### Mean nearest-neighbour distance, formation energy and band gap of crystals of space group Immm that contain tin

The table gives mean nearest-neighbour distance, formation energy and band gap for 15 crystals of space group Immm that contain tin, calculated with PBEsol in the unnamed plane-wave code.

| crystal | mean nearest-neighbour distance (Å) | formation energy (eV/atom) | band gap (eV) |
|---|---|---|---|
| InCuAu2Sn2 | 2.7680 | -0.097 | 0.000 |
| Hf2SnO6 | 2.1789 | -2.813 | 1.935 |
| Mg2SnTe3 | 2.9760 | -0.629 | 0.000 |
| La3Ag4Sn4 | 2.9171 | -0.632 | 0.000 |
| Ti2GeSnO8 | 1.9267 | -2.410 | 1.539 |
| SiGe3Sn4O16 | 1.8961 | -1.802 | 1.187 |
| Si3SnO8 | 1.8019 | -2.404 | 3.560 |
| Ti3SnO8 | 1.9561 | -2.742 | 1.729 |
| Mg2SnSe3 | 2.7467 | -0.937 | 0.546 |
| Hf3SnO8 | 2.0757 | -3.050 | 2.676 |
| Ir3SnO8 | 1.9741 | -1.040 | 0.000 |
| Mg2SnS3 | 2.6138 | -1.079 | 0.872 |
| TiSn3O8 | 2.0015 | -2.057 | 1.883 |
| Hf2GeSnO8 | 1.9740 | -2.585 | 1.974 |
| W3SnO8 | 1.9936 | -1.800 | 0.000 |

The band gap falls at every step of Mg2SnS3 0.872 eV, Mg2SnSe3 0.546 eV, Mg2SnTe3 0.000 eV, where a single element is replaced by the next one down its group. A larger band gap tends to go with a lower formation energy, with some exceptions. The tendency fails for Si3SnO8 and Hf2SnO6: band gap 3.560 eV against 1.935 eV, formation energy -2.404 eV/atom against -2.813 eV/atom. The crystal with the larger band gap, Si3SnO8, has the higher formation energy. The band gap averages 1.648 eV among the 10 crystals that contain oxygen and 0.284 eV among the rest.